Calculated defect formation energy, maximum gap near the Fermi level and maximum shift of a host atom of point defects in crystals that contain indium

Below are 12 point defects in crystals that contain indium. Their defect formation energy, maximum gap near the Fermi level and maximum shift of a host atom come from calculations with r2SCAN in VASP.

| crystal | crystal structure | defect | defect formation energy (eV) | max. gap near the Fermi level (eV) | max. shift of a host atom (Å) |
|---|---|---|---|---|---|
| Al2Ga3InP6 | Pmm2 | Ga-on-P antisite (site 1 of 6), cell of 24 atoms | 2.875 | 0.331 | 0.2 |
| InCuGeSe4 | I-4 | Cu-on-In antisite, cell of 35 atoms | 1.958 | 1.048 | 0.2 |
| AlGa2In2As5 | Cm | Al-on-Ga antisite (site 2 of 2), cell of 30 atoms | -0.359 | 0.873 | 0.0 |
| In4SbP3 | P-43m | H interstitial, cell of 33 atoms | 1.448 | 0.364 | 0.6 |
| Sc2AlIn3N6 | Pm | N vacancy (next to 1 Al, 3 In and 2 Sc), cell of 23 atoms | 3.062 | 1.088 | 0.2 |
| In6As5P | Cm | P-on-As antisite (site 1 of 5), cell of 24 atoms | 0.078 | 0.278 | 0.1 |
| Ga2InP3 | P3m1 | H interstitial, cell of 25 atoms | 2.139 | 1.339 | 0.5 |
| Hf2InPt2Sb | I-42d | Li interstitial, cell of 25 atoms | 0.680 | 1.063 | 0.1 |
| AlInSbP | Pmm2 | Al-on-In antisite, cell of 32 atoms | -0.332 | 0.618 | 0.1 |
| ScInN2 | P3m1 | Sc-on-In antisite (site 1 of 3), cell of 36 atoms | -4.339 | 1.599 | 0.1 |
| AlInO3 | Cm | In vacancy (4-fold site), cell of 29 atoms | 7.446 | 1.518 | 0.3 |
| Ga2In2AsP3 | R3m | In-on-Ga antisite (next to 1 As and 3 P), cell of 32 atoms | 0.114 | 0.659 | 0.2 |

There is a trend in the table. Crystals with a higher defect formation energy tend to have a larger maximum shift of a host atom. An exception is the N vacancy in Sc2AlIn3N6. Its defect formation energy is higher than that of the H interstitial in In4SbP3, at 3.062 eV against 1.448 eV. Its maximum shift of a host atom is smaller, though, at 0.2 Å against 0.6 Å. The highest defect formation energy belongs to the In vacancy in AlInO3, with 7.446 eV. The lowest defect formation energy belongs to the Sc-on-In antisite in ScInN2, with -4.339 eV. All defects here are neutral. The energies assume that atoms are exchanged with the pure elements.